All values in the table were calculated with PBEsol using the unnamed code. They cover the substitution energy and change in volume per atom of 11 point defects in crystals that contain oxygen.

```
crystal   crystal structure                      defect  substitution energy (eV)  change in volume (%)
K2NbSbO6               Pmm2  Ba-doped, cell of 40 atoms                    -2.916                 2.759
KPd2O3                 R-3m  Ba-doped, cell of 48 atoms                    -1.675                 0.431
Rh2WO6             P4_2/mnm   V-doped, cell of 36 atoms                    -0.187                -1.287
LuCu2O4              I4_1/a  Cd-doped, cell of 28 atoms                    -0.113                 2.785
MnSi2O5                C2/c  Al-doped, cell of 32 atoms                     0.075                 2.097
CaWO4                I4_1/a  Sc-doped, cell of 48 atoms                     1.083                -2.762
TiSiO4                   C2  Al-doped, cell of 36 atoms                     2.610                 1.763
KNbO3                  P4mm  Mo-doped, cell of 30 atoms                     2.648                -1.959
MgAl2O4                Cmcm  Co-doped, cell of 70 atoms                     6.158                 0.478
Sc2O3                  C2/m   P-doped, cell of 45 atoms                     7.774                 2.785
ZnAl2O4              spinel   P-doped, cell of 28 atoms                     8.267                 5.480
```

The substitution energy does not follow the change in volume per atom in any clear way. The 3 crystals that contain potassium have a mean substitution energy of -0.648 eV. For the others, the mean is 3.208 eV. With almost equal changes in volume per atom, 2.759 % and 2.785 %, Ba-doped K2NbSbO6 and P-doped Sc2O3 still differ clearly in substitution energy: -2.916 eV against 7.774 eV.

All defects are neutral. Energies refer to exchange of atoms with the pure elements.